Here are 10 point defects in crystals that contain sulfur. For each I give the gap between filled and empty levels, outward shift of the neighbours and defect formation energy as I calculated them at the PBE level with VASP.

| crystal | crystal structure | defect | gap between filled and empty levels (eV) | mean outward shift of neighbours (Å) | defect formation energy (eV) |
|---|---|---|---|---|---|
| Zn3CdS4 | P-43m | Zn-on-Cd antisite, cell of 32 atoms | 1.688 | -0.15 | -0.43 |
| MgCdSeS | R3m | S-on-Se antisite, cell of 28 atoms | 1.622 | -0.09 | -0.23 |
| SnPb3S4 | P4/mmm | S vacancy (next to 5 Pb and 1 Sn), cell of 31 atoms | 0.000 | -0.08 | 1.92 |
| Pb3TeSeS | P3m1 | S-on-Se antisite, cell of 24 atoms | 0.583 | -0.05 | 0.11 |
| Li5CuSO2 | P4/mmm | Li-on-Cu antisite, cell of 36 atoms | 2.493 | -0.03 | -1.54 |
| CdZnS2 | P3m1 | S vacancy (next to 1 Cd and 3 Zn), cell of 35 atoms | 1.434 | -0.03 | 2.98 |
| Zn2CdS3 | P3m1 | Zn vacancy (site 1 of 2), cell of 23 atoms | 0.000 | -0.01 | 3.97 |
| Zn5CdSe2S4 | P3m1 | Se-on-Zn antisite (site 5 of 5), cell of 36 atoms | 0.887 | 0.17 | 3.43 |
| HfTiS4 | Pc | Ti vacancy, cell of 23 atoms | 0.000 | 0.20 | 5.89 |
| MnSO4 | Cmcm | Mn vacancy, cell of 35 atoms | 0.000 | 0.25 | 2.62 |

The outward shift of the neighbours ranges from -0.15 Å for the Zn-on-Cd antisite in Zn3CdS4 up to 0.25 Å for the Mn vacancy in MnSO4. There is a loose tendency for crystals with a larger outward shift of the neighbours to have a higher defect formation energy too. One case that goes against this is the Mn vacancy in MnSO4 and the Zn vacancy in Zn2CdS3: the Mn vacancy in MnSO4 has the larger outward shift of the neighbours of the two (0.25 Å against -0.01 Å), yet its defect formation energy of 2.62 eV is lower than the 3.97 eV of the Zn vacancy in Zn2CdS3. All defects here are neutral. I computed their energies with atoms exchanged with the pure elements.